Comparing minimum direct gap and electron affinity across sheets that contain hafnium

Here we have calculated the minimum direct gap and electron affinity for 15 sheets that contain hafnium, using HSE06@PBE as the method and GPAW 26.7.0 as the program, and collected the results in a table. The structures used here were not relaxed with the same method but had been relaxed beforehand with PBE+D3(BJ).

| crystal | form | minimum direct gap (eV) | electron affinity (eV) |
|---|---|---|---|
| HfSn3Se8 | 2 layers | 0.88 | 5.609 |
| ZrHfSe4 | 2 layers | 1.13 | 4.777 |
| ZrHf3Se8 | single layer | 1.28 | 4.674 |
| ZrHfSe3S | 2 layers | 1.31 | 4.827 |
| Hf2Se3S | 2 layers | 1.39 | 4.733 |
| Hf4Se5S3 | single layer | 1.51 | 4.663 |
| Hf4Se3S5 | 3 layers | 1.56 | 4.813 |
| ZrHf2Se3S3 | 2 layers | 1.65 | 4.790 |
| ZrHfSeS3 | 2 layers | 1.67 | 4.839 |
| ZrHfS4 | 4 layers | 1.94 | 4.953 |
| ZrHf2Se6 | 3 layers | 2.04 | 4.780 |
| HfSe2 | 4 layers | 2.33 | 4.732 |
| ZrHf2S6 | 4 layers | 2.54 | 4.918 |
| HfS2 | parallel, S over S | 2.94 | 4.862 |
| HfO2 | single layer | 6.97 | 2.413 |

If we compare the minimum direct gap with the electron affinity, no clear pattern appears in these data.